Minimum direct gaps calculated for crystals of space group P3m1 that contain oxygen

We calculated the minimum direct gaps of 8 crystals of space group P3m1 that contain oxygen with r2SCAN, using the unnamed code, and collect the results in the table below. Structural relaxation had been carried out separately with PBEsol before the properties were computed. The mean atomic mass is included for reference and is fixed by the formula, independent of the calculations.

\begin{tabular}{lrr}
\hline
crystal & minimum direct gap (eV) & mean atomic mass (u) \\
\hline
SiSn2CO8 & 1.89 & 33.8 \\
LaLuY2O6 & 4.68 & 58.8 \\
MgZnO2 & 2.13 & 30.4 \\
Si2SnCO8 & 3.35 & 26.2 \\
ZnGeO2 & 0.68 & 42.5 \\
Cd2H2BrClO2 & 2.28 & 46.8 \\
ZnCdO2 & 0.19 & 52.4 \\
Zn3CdO4 & 0.58 & 46.6 \\
\hline
\end{tabular}

No systematic correlation between the minimum direct gap and the mean atomic mass is apparent in these data. Of all entries, the minimum direct gap is largest for LaLuY2O6, at 4.68 eV, and smallest for ZnCdO2, at 0.19 eV.